This table holds calculated maximum atomic spin moment and maximum gap near the Fermi level for 9 point defects in crystals that contain fluorine. I ran the calculations in VASP at the LAK level. The structures used here were relaxed beforehand with r2SCAN.

```
crystal   crystal structure                            defect  max. spin moment of an atom (μB)  max. gap near the Fermi level (eV)
MnF2               P4_2/mnm        Ni-doped, cell of 24 atoms                               4.6                                 2.6
CrF3                   R-3c        Zn-doped, cell of 32 atoms                               2.8                                 2.4
KMgF3      cubic perovskite                          12.5% Cu                               0.8                                 4.8
CaMgF4               P4/mmm        Ag-doped, cell of 24 atoms                               0.6                                 5.2
NaIO2F2                Cmcm        Hg-doped, cell of 24 atoms                               0.5                                 2.3
MgF2               P4_2/mnm        In-doped, cell of 24 atoms                               0.5                                 4.9
BaLiF3     cubic perovskite  F interstitial, cell of 41 atoms                               0.4                                 5.3
K2NaAlF6              Fm-3m       K vacancy, cell of 39 atoms                               0.0                                 8.0
RbNaF2                 R-3m       F vacancy, cell of 27 atoms                               0.0                                 5.2
```

As a rule, the maximum atomic spin moment falls as the maximum gap near the Fermi level rises in this table, though not in every case. I note KMgF3 with 12.5% Cu and Hg-doped NaIO2F2 as one departure from the rule. The maximum gap near the Fermi level of KMgF3 with 12.5% Cu (4.8 eV) is larger than that of Hg-doped NaIO2F2 (2.3 eV), and still its maximum atomic spin moment, 0.8 μB, is larger than 0.5 μB. In this table the largest maximum gap near the Fermi level belongs to the K vacancy in K2NaAlF6, with 8.0 eV, and the smallest maximum gap near the Fermi level to Hg-doped NaIO2F2, with 2.3 eV.